Poisson's ratio, Young's modulus and longitudinal speed of sound for a set of crystals that contain aluminium

Below, 17 crystals that contain aluminium are compared by their Poisson's ratio, Young's modulus and longitudinal speed of sound. Every entry is a calculated result, obtained with MACE-MPA-0 in MACE.

\begin{tabular}{lrrrr}
\hline
crystal & structure & Poisson's ratio & Young's modulus (GPa) & longitudinal speed of sound (km/s) \\
\hline
Al2NiCuRu2 & P4mm & 0.29 & 230 & 6.116 \\
ScAl3Ga2B2N8 & Cm & 0.27 & 265 & 8.936 \\
Al5Ag & P2/m & 0.38 & 60 & 5.234 \\
AlGa3Sb2N2 & Cm & 0.34 & 45 & 3.578 \\
AlSb3P4 & Pmm2 & 0.31 & 51 & 3.861 \\
Al7Ni3WMo & P312 & 0.32 & 146 & 5.727 \\
AlNiCu2 & R-3m & 0.31 & 152 & 5.426 \\
AlRu & NiAs type & 0.32 & 187 & 5.942 \\
Sc3AlInN5 & R3m & 0.25 & 298 & 8.354 \\
NbAl6Mo & Cmmm & 0.24 & 234 & 7.582 \\
Mg6Al3GaO12 & Cm & 0.37 & 121 & 7.968 \\
Ti2AlAs & Imm2 & 0.34 & 131 & 6.371 \\
AlGa3Au2 & Pn-3m & 0.38 & 55 & 3.396 \\
Sc4AlN5 & I4/m & 0.22 & 366 & 9.912 \\
LaNbAlPbO6 & P4\_2/mmc & 0.34 & 179 & 6.113 \\
ScAlSi2O7 & C2 & 0.31 & 193 & 8.870 \\
Al4NiRhMo2 & R-3m & 0.36 & 144 & 5.967 \\
\hline
\end{tabular}

The Young's modulus ranges from 45 GPa for AlGa3Sb2N2 to 366 GPa for Sc4AlN5. Where the longitudinal speed of sound is higher, the Young's modulus is mostly higher too. The tendency does not hold for Mg6Al3GaO12 and AlRu. Of the two, Mg6Al3GaO12 has the higher longitudinal speed of sound, at 7.968 km/s compared with 5.942 km/s. Its Young's modulus, however, is lower: 121 GPa compared with 187 GPa. Among the 4 entries that contain scandium, the mean Young's modulus is 280 GPa. Among the other entries, it is 133 GPa.